# Minimum direct gap, formation energy and effective electron mass of crystals that contain strontium

The table lists the minimum direct gap, formation energy and effective electron mass of 10 crystals that contain strontium, calculated with PBE in VASP 6.6.1. The mean atomic mass is taken from the formula, not from any calculation.

| crystal | structure | mean atomic mass (u) | minimum direct gap (eV) | formation energy (eV/atom) | electron mass (mₑ) |
|---|---|---|---|---|---|
| SrScCuS3 | Cmcm | 49 | 1.122 | -1.615 | 0.8 |
| BaSrTiPbO6 | Pmm2 | 58 | 1.490 | -2.391 | 0.7 |
| SrSn2PbO6 | Pmm2 | 63 | 1.709 | -1.774 | 0.2 |
| BaSrCaMgSn2O8 | P3m1 | 47 | 2.049 | -2.200 | 0.4 |
| SrAl2SnO6 | R3 | 36 | 2.182 | -2.510 | 0.3 |
| BaSr7Zn4S12 | Pm | 58 | 2.359 | -1.659 | 0.5 |
| Sr2HfTiO6 | Fm-3m | 50 | 2.471 | -3.265 | 0.7 |
| SrHfAl2O6 | P-3m1 | 42 | 2.850 | -2.961 | 1.4 |
| Sr4Nb2O9 | P-3m1 | 45 | 3.035 | -2.893 | 0.8 |
| SrCaZr2O6 | Amm2 | 41 | 3.917 | -3.240 | 1.0 |

A larger minimum direct gap tends to go with a lower formation energy. Against this, BaSr7Zn4S12 has a larger minimum direct gap than BaSrTiPbO6 (2.359 eV against 1.490 eV) but a higher formation energy (-1.659 eV/atom against -2.391 eV/atom). The largest minimum direct gap belongs to SrCaZr2O6 (3.917 eV), the smallest minimum direct gap to SrScCuS3 (1.122 eV). These calculations say nothing about whether every crystal listed can be made. Some of them exist only on paper.